**Computed static permittivity, band gap and elastic constant C44 for crystals of four elements**

For 7 crystals of four elements, the static permittivity, band gap and elastic constant C44 given below were calculated at the PBEsol level using VASP 6.6.1. Band gaps calculated with PBEsol are usually smaller than measured values.

\begin{tabular}{lrrrr}
\hline
crystal & structure & static relative permittivity & band gap (eV) & C44 (GPa) \\
\hline
Sr2VAlO6 & Fm-3m & 39.00 & 1.24 & 138.4 \\
ScAl2GaN4 & R3m & 32.11 & 1.27 & 133.2 \\
CaLaAlO4 & I4mm & 22.95 & 3.00 & 97.8 \\
Be2AlCuS4 & I-42m & 8.31 & 2.21 & 64.9 \\
Al4GaAs3P2 & I-4m2 & 11.68 & 1.35 & 54.8 \\
CaMgFeH6 & F-43m & 15.34 & 1.51 & 45.0 \\
CsKHCl & P4mm & 6.33 & 2.86 & 3.3 \\
\hline
\end{tabular}

Crystals with a higher elastic constant C44 tend to have a higher static permittivity as well. Be2AlCuS4 and CaMgFeH6 run against this tendency. The elastic constant C44 of Be2AlCuS4 is higher (64.9 GPa against 45.0 GPa), yet its static permittivity is lower (8.31 against 15.34). The highest elastic constant C44 in the table belongs to Sr2VAlO6 (138.4 GPa). The lowest belongs to CsKHCl (3.3 GPa).